Below are 6 crystals of space group P-43m with their minimum direct gap and effective hole mass, each calculated with mBJ using VASP 6.6.1. The crystal structures were relaxed beforehand with PBEsol.

```json
[
  {"crystal": "Mg3PbSe4", "minimum direct gap (eV)": 2.558, "hole mass (mₑ)": 0.92},
  {"crystal": "Zn3CdO4", "minimum direct gap (eV)": 2.073, "hole mass (mₑ)": 0.90},
  {"crystal": "Mg3CdSe4", "minimum direct gap (eV)": 3.340, "hole mass (mₑ)": 0.61},
  {"crystal": "Mg3HgSe4", "minimum direct gap (eV)": 2.377, "hole mass (mₑ)": 0.57},
  {"crystal": "Cd4Te3Se", "minimum direct gap (eV)": 1.714, "hole mass (mₑ)": 0.32},
  {"crystal": "Al4Sb3As", "minimum direct gap (eV)": 1.603, "hole mass (mₑ)": 0.24}
]
```

The minimum direct gap is largest for Mg3CdSe4, with 3.340 eV, and smallest for Al4Sb3As, with 1.603 eV. The effective hole mass and the minimum direct gap tend to move in the same direction here, so crystals with a larger effective hole mass generally have a larger minimum direct gap. Compare Mg3PbSe4 and Mg3CdSe4. The effective hole mass is larger for Mg3PbSe4 (0.92 mₑ against 0.61 mₑ), but the minimum direct gap of Mg3PbSe4 is smaller (2.558 eV against 3.340 eV), contrary to the trend. The mean minimum direct gap is 2.758 eV for the 3 crystals that contain magnesium and 1.797 eV for all others.